# Maximum shift of a host atom and outward shift of the neighbours of point defects in crystals that contain oxygen

All values in the following table come from rigid-ion Morse calculations in LAMMPS 22 Jul 2025 and give the maximum shift of a host atom and outward shift of the neighbours of 17 point defects in crystals that contain oxygen.

\begin{tabular}{lrrrr}
\hline
crystal & crystal structure & defect & max. shift of a host atom (Å) & mean outward shift of neighbours (Å) \\
\hline
ScAl3O6 & R3 & Sc-on-Al antisite (site 1 of 3), cell of 40 atoms & 0.16 & 0.11 \\
Sc3AlO6 & R3 & Sc-on-Al antisite, cell of 40 atoms & 0.13 & 0.10 \\
ZrTi3O8 & Cmmm & Zr-on-Ti antisite (site 1 of 2), cell of 24 atoms & 0.10 & 0.09 \\
Si2GeSnO8 & C2/m & Ge-on-Si antisite, cell of 36 atoms & 0.14 & 0.03 \\
MgZn3O4 & P3m1 & Mg-on-Zn antisite (site 1 of 6), cell of 48 atoms & 0.03 & 0.02 \\
Mg2Zn3O5 & Imm2 & Mg-on-Zn antisite (site 2 of 2), cell of 30 atoms & 0.03 & 0.02 \\
MgCoGeO4 & Imma & Mg-on-Co antisite, cell of 28 atoms & 0.00 & 0.00 \\
MgCoO2 & Pmn2\_1 & Co-on-Mg antisite, cell of 32 atoms & 0.01 & -0.01 \\
Mg5ZnO6 & Cmmm & Zn-on-Mg antisite (site 2 of 3), cell of 24 atoms & 0.02 & -0.01 \\
Mg3Zn2O5 & I4/mmm & Zn-on-Mg antisite (site 2 of 2), cell of 50 atoms & 0.02 & -0.01 \\
Mg3ZnO4 & C2/m & Zn-on-Mg antisite (site 1 of 2), cell of 32 atoms & 0.02 & -0.02 \\
MgZn2O3 & P6\_3mc & Zn-on-Mg antisite, cell of 48 atoms & 0.02 & -0.02 \\
Mg2Zn5O7 & R3m & Zn-on-Mg antisite (site 1 of 2), cell of 42 atoms & 0.03 & -0.02 \\
ScFeO3 & R3c & Fe-on-Sc antisite, cell of 40 atoms & 0.06 & -0.04 \\
GeSnO4 & Pnc2 & Ge-on-Sn antisite, cell of 24 atoms & 0.16 & -0.10 \\
GeSn3O8 & P2/m & Ge-on-Sn antisite (site 2 of 2), cell of 24 atoms & 0.12 & -0.10 \\
TiSiO4 & F-43m & Si-on-Ti antisite, cell of 24 atoms & 0.14 & -0.14 \\
\hline
\end{tabular}

The largest outward shift of the neighbours in the table belongs to the Sc-on-Al antisite in ScAl3O6 (0.11 Å), and the smallest to the Si-on-Ti antisite in TiSiO4 (-0.14 Å). No clear trend links the maximum shift of a host atom to the outward shift of the neighbours in the data shown here. Splitting the table helps here: the 3 crystals that contain scandium reach a mean outward shift of the neighbours of 0.06 Å, and the remaining ones -0.02 Å.